This page collects calculated outward shift of the neighbours and gap between filled and empty levels for 10 point defects in crystals that contain aluminium. The calculations used PBEsol as implemented in the unnamed plane-wave code.

```
crystal	crystal structure	defect	mean outward shift of neighbours (Å)	gap between filled and empty levels (eV)
AlIn2Cu3O6	C2/m	In vacancy, cell of 35 atoms	0.162	0.0
Al4GaAsP4	R3m	As-on-Ga antisite, cell of 70 atoms	0.135	0.4
AlGa3O6	Cm	Ga-on-Al antisite, cell of 40 atoms	0.059	2.6
Al4GaSb5	Imm2	Sb-on-Ga antisite, cell of 50 atoms	0.277	0.4
Al5GaSb6	Cm	Sb vacancy (site 6 of 6), cell of 35 atoms	-0.253	0.0
ScAlN2	Cm	Sc vacancy (site 3 of 3), cell of 35 atoms	0.104	0.0
GaAlN2	P3m1	N vacancy (site 6 of 6), cell of 47 atoms	-0.068	0.0
Al2GaIn3N6	Cm	Al-on-In antisite (site 1 of 2), cell of 36 atoms	-0.203	0.8
ScAl3Ga2N6	Cm	Ga vacancy (site 1 of 2), cell of 35 atoms	0.181	0.2
Li3Al2GaO6	C2/m	Ga-on-Al antisite, cell of 48 atoms	0.059	5.1
```

Among the 3 crystals that contain oxygen, the gap between filled and empty levels averages 2.6 eV. The other crystals average 0.3 eV. The gap between filled and empty levels and the outward shift of the neighbours show no clear relation in this table.